# Defect formation energy, outward shift of the neighbours and maximum gap near the Fermi level of oxygen vacancies in crystals that contain oxygen

These 9 oxygen vacancies in crystals that contain oxygen are listed with their defect formation energy, outward shift of the neighbours and maximum gap near the Fermi level, which we calculated with PBEsol in VASP.

| crystal | crystal structure | defect | defect formation energy (eV) | mean outward shift of neighbours (Å) | max. gap near the Fermi level (eV) |
|---|---|---|---|---|---|
| ZrHfSiGeO8 | I-4m2 | O vacancy (next to 1 Ge), cell of 35 atoms | 3.774 | −0.4 | 3.342 |
| Na2LiSbO4 | P-6m2 | O vacancy (next to 1 Sb), −1% biaxial strain in the (0001) plane, cell of 31 atoms | 1.258 | 0.0 | 0.631 |
| AlGaO3 | Cm | O vacancy (next to 3 Al), cell of 29 atoms | 6.577 | 0.0 | 1.878 |
| MgZnO2 | C2 | O vacancy (next to 2 Mg and 2 Zn), cell of 35 atoms | 4.864 | −0.1 | 1.645 |
| SnSiO4 | Cmmm | O vacancy (next to 2 Si), +1.5% biaxial strain in the (001) plane, cell of 23 atoms | 3.650 | 0.2 | 2.203 |
| MgGa2O4 | R3m | O vacancy (site 2 of 4), cell of 27 atoms | 5.371 | −0.1 | 1.230 |
| Li8CeO6 | R-3 | O vacancy, cell of 29 atoms | 6.196 | 0.2 | 2.553 |
| GeSn3O8 | Immm | O vacancy (site 1 of 3), cell of 23 atoms | 3.988 | −0.2 | 1.452 |
| ZrSn3O8 | Immm | O vacancy (site 1 of 3), cell of 23 atoms | 4.436 | −0.1 | 0.462 |

Looking at maximum gap near the Fermi level, the range runs from 0.462 eV for the O vacancy in ZrSn3O8 up to 3.342 eV for the O vacancy in ZrHfSiGeO8. Plot defect formation energy against maximum gap near the Fermi level for this set and you get a scatter without an obvious trend.